Crystals of space group P2/m: minimum direct gap, density and volume per atom

For 9 crystals of space group P2/m, minimum direct gap, density and volume per atom were calculated with PBE+D3 using CP2K. The results are tabulated below.

| crystal | minimum direct gap (eV) | density (g/cm³) | volume per atom (Å³) |
|---|---|---|---|
| LiGaH4O4 | 3.249 | 3.1 | 7.829 |
| GaAgH4O4 | 0.963 | 4.3 | 9.416 |
| AlGaCu2O4 | 1.215 | 5.6 | 10.709 |
| BaSrAs4O12 | 2.949 | 4.8 | 13.714 |
| BaSrSb4O12 | 2.462 | 5.2 | 16.166 |
| BaSrBi4O12 | 1.198 | 6.6 | 17.637 |
| GeSn3S8 | 1.002 | 4.2 | 22.473 |
| SnSeS | 0.896 | 5.1 | 25.096 |
| GeSn3Se8 | 0.224 | 5.6 | 26.014 |

In most cases, the minimum direct gap decreases as the volume per atom increases. The trend does not hold for BaSrSb4O12 and GaAgH4O4. With 16.166 Å³ against 9.416 Å³, the volume per atom of BaSrSb4O12 is larger, while its minimum direct gap, 2.462 eV against 0.963 eV, is larger. Along BaSrAs4O12 13.714 Å³, BaSrSb4O12 16.166 Å³, BaSrBi4O12 17.637 Å³, where only one element changes down its group, the volume per atom rises at each step. Of the crystals listed, GeSn3Se8 has the largest volume per atom (26.014 Å³) and LiGaH4O4 the smallest volume per atom (7.829 Å³). Calculations of this kind do not show whether all of these crystals can be made, and some exist only on paper.